Computed values for crystals of three elements: volume per atom and shortest interatomic distance

For 16 crystals of three elements, we collect here the volume per atom and shortest interatomic distance as calculated with PBEsol using the unnamed plane-wave code. The mean atomic mass is included for reference. It follows from the formula and is not an outcome of the calculations.

| crystal | structure | volume per atom (Å³) | shortest distance (Å) | mean atomic mass (u) |
|---|---|---|---|---|
| LaTeCl | P4/nmm | 27.41 | 2.98 | 100.65 |
| CsGeI3 | R3m | 40.72 | 2.79 | 117.25 |
| Zr2BS | P6_3/mmc | 15.99 | 2.39 | 56.33 |
| BaPdS2 | Cmcm | 24.72 | 2.35 | 76.97 |
| Hf2CS | P6_3/mmc | 14.48 | 2.27 | 100.26 |
| RbVF3 | cubic perovskite | 14.68 | 2.09 | 38.68 |
| KNbO3 | cubic perovskite | 12.67 | 1.99 | 36.00 |
| TaAgO3 | cubic perovskite | 12.34 | 1.98 | 67.36 |
| Zn2SbN3 | Cmc2_1 | 12.81 | 1.97 | 49.09 |
| SrTiO3 | cubic perovskite | 11.78 | 1.95 | 36.70 |
| BiFeO3 | R3m | 13.14 | 1.94 | 62.56 |
| LiTi2O4 | Imm2 | 9.79 | 1.94 | 23.81 |
| Ti3MoB4 | Pm | 10.24 | 1.81 | 35.35 |
| In2Ge2O7 | C2/m | 13.01 | 1.74 | 44.26 |
| Ca2FeH6 | Fm-3m | 9.24 | 1.59 | 15.78 |
| MgB2C2 | Pnnm | 9.16 | 1.57 | 13.99 |

- The largest shortest interatomic distance in the table belongs to LaTeCl (2.98 Å), and the smallest to MgB2C2 (1.57 Å).
- There is a general trend for the volume per atom to be larger where the shortest interatomic distance is larger.
- Still, there are departures from the trend, such as SrTiO3 and In2Ge2O7. Here SrTiO3 has the larger shortest interatomic distance, at 1.95 Å against 1.74 Å, while its volume per atom is smaller, at 11.78 Å³ against 13.01 Å³.